## Tabulated band gap and elastic constant C33 for crystals of four elements

Here we turn to 9 crystals of four elements. Their band gap and elastic constant C33, as listed in the table, come from calculations with PBEsol performed in VASP 6.6.1.

| crystal | structure | band gap (eV) | C33 (GPa) |
|---|---|---|---|
| HfWCN | P3m1 | 0.000 | 800.7 |
| Ga3InCd2O8 | R-3m | 1.327 | 301.6 |
| YSc2InN4 | I-4m2 | 0.667 | 348.9 |
| HfVCN | P4/mmm | 0.000 | 717.4 |
| Al5CuWMo | P4/mmm | 0.000 | 317.7 |
| Zn3CdTe3Se | P3m1 | 0.217 | 97.4 |
| ZrTiPd2Sn2 | P-4m2 | 0.490 | 195.7 |
| CaPbC2O6 | R-3 | 4.018 | 73.3 |
| Hf2MoC2N | I4mm | 0.000 | 583.0 |

Of the crystals listed, HfWCN has the highest elastic constant C33, at 800.7 GPa, and CaPbC2O6 the lowest, at 73.3 GPa. A larger band gap generally goes along with a lower elastic constant C33 in this table. The tendency is not without exceptions. Thus Ga3InCd2O8 has a larger band gap than Zn3CdTe3Se (1.327 eV against 0.217 eV), yet its elastic constant C33 is higher: 301.6 GPa compared with 97.4 GPa.